The mean nearest-neighbour distance and surface energy of films with (100) faces as calculated

Using MACE with MACE-MPA-0, the mean nearest-neighbour distance and surface energy were calculated for 13 films with (100) faces, and the table below presents them side by side.

| crystal | crystal structure | film | mean nearest-neighbour distance (Å) | surface energy (J/m²) |
|---|---|---|---|---|
| SiGeN2O(100) | P2_1 | 19.2 Å | 1.70 | 1.588 |
| CoPtSiGe(100) | Pmn2_1 | 3.5 Å | 2.35 | 1.184 |
| CoCuO4(100) | Cmmm | 6.0 Å | 1.83 | 0.606 |
| Ti2AlAs(100) | Imm2 | 3.4 Å | 2.57 | 1.261 |
| Ti5NbN6(100) | C2/m | 6.4 Å | 2.09 | 1.354 |
| Fe3Ni2Pt(100) | Cmmm | 7.2 Å | 2.51 | 2.251 |
| LaY3P4(100) | I4/mmm | 14.4 Å | 2.82 | 0.734 |
| AlInO3(100) | C2/m | 6.3 Å | 1.87 | 0.385 |
| NiB(100) | Cmcm | 7.2 Å | 1.93 | 2.778 |
| TiVO4(100) | P-42_1m | 4.6 Å | 1.82 | 0.667 |
| NbAl2Ni(100) | I-4m2 | 7.6 Å | 2.49 | 1.673 |
| NiPtSiGe(100) | Pmn2_1 | 3.6 Å | 2.38 | 1.102 |
| ZrSnTe(100) | P4/nmm | 4.1 Å | 2.92 | 0.514 |

Of all the crystals in the table, NiB(100) has the highest surface energy, at 2.778 J/m², whereas AlInO3(100) has the lowest surface energy, at 0.385 J/m². In this table, the mean nearest-neighbour distance and the surface energy show no clear relation to each other. If we separate out the 4 crystals that contain nickel, their mean surface energy is 1.951 J/m², while the others average 0.921 J/m².